Each of the 11 crystals of space group P-4m2 that contain sulfur in the table has been treated with Stillinger-Weber in LAMMPS, and the elastic constant C33, Debye temperature and lattice parameter a given there are the results of these calculations.

```
crystal  C33 (GPa)  elastic Debye temperature (K)  a (Å)
Cd6Te5S       68.7                         203.64   4.49
Hg6Te5S       60.6                         145.21   4.49
Hg2TeS        71.0                         156.27   4.32
Hg4TeS3       80.9                         174.28   4.21
Cd4TeS3       92.9                         277.17   4.21
Cd2SeS        97.0                         288.94   4.20
Hg6SeS5       88.2                         195.41   4.17
ZnHgTeS       86.9                         206.50   4.15
Cd6SeS5      104.1                         316.07   4.15
ZnHgS2        99.5                         224.68   3.98
Zn6SeS5      110.8                         297.12   3.86
```

Broadly speaking, Debye temperature and elastic constant C33 move together: the crystals whose Debye temperature is higher mostly show a higher elastic constant C33. A comparison of Cd6Te5S with Hg4TeS3 runs the other way. With 203.64 K against 174.28 K, the Debye temperature of Cd6Te5S is higher, while its elastic constant C33, 68.7 GPa against 80.9 GPa, is lower.

At the upper end of the Debye temperature values stands Cd6SeS5 with 316.07 K. The lower end is held by Hg6Te5S, with 145.21 K. Along Zn6SeS5 297.12 K, Cd6SeS5 316.07 K, Hg6SeS5 195.41 K, where only one element changes as one goes down its group, the Debye temperature follows no single direction.